**Crystals of space group Fmm2: minimum direct gaps**

This table holds calculated minimum direct gaps for 8 crystals of space group Fmm2. The calculations used LAK as implemented in VASP. Geometries come from an earlier relaxation with PBEsol. Mean atomic mass: from the formula, not computed.

| crystal | mean atomic mass (u) | minimum direct gap (eV) |
|---|---|---|
| Ga2Tl2Te3Se | 126 | 0.8 |
| SiGe2Sn | 73 | 0.3 |
| Na2Ga2Te3Se | 81 | 1.1 |
| Cs2Pt3Se2S2 | 119 | 1.9 |
| Si3Ge | 39 | 0.9 |
| Si3Sn | 51 | 0.8 |
| In8Sb7As | 115 | 0.3 |
| In8AsP7 | 76 | 1.5 |

In this set, the mean atomic mass is no guide to the minimum direct gap. Of the listed crystals, 3 contain selenium. Their mean minimum direct gap is 1.3 eV, against 0.8 eV for the remainder.